### Results for crystals of space group F-43m: mean nearest-neighbour distances

The table lists mean nearest-neighbour distances for 9 crystals of space group F-43m, calculated with PET-OMat-S in UPET 0.3.1. The atomic mass column is taken from the formula and was not calculated.

| crystal | mean atomic mass (u) | mean nearest-neighbour distance (Å) |
|---|---|---|
| LiPtRhBi | 128.5 | 2.803 |
| CoAg2Sn | 98.3 | 2.808 |
| InCu4Bi | 96.3 | 2.738 |
| MnNiAgGe | 73.5 | 2.662 |
| BaSeO4 | 46.7 | 1.927 |
| Li5BiO | 37.1 | 2.159 |
| MgSc4ZnO8 | 28.4 | 2.071 |
| BaTiCuH6 | 28.3 | 1.991 |
| NaLiV4O8 | 25.8 | 2.023 |

The mean nearest-neighbour distance ranges from 1.927 Å for BaSeO4 to 2.808 Å for CoAg2Sn. As a rule, though not without exceptions, a crystal with a larger mean nearest-neighbour distance also has a higher mean atomic mass. Not every pair follows this. For MgSc4ZnO8 the mean nearest-neighbour distance is 2.071 Å, for BaSeO4 it is 1.927 Å, yet the mean atomic mass of MgSc4ZnO8, at 28.4 u, is lower than the 46.7 u of BaSeO4.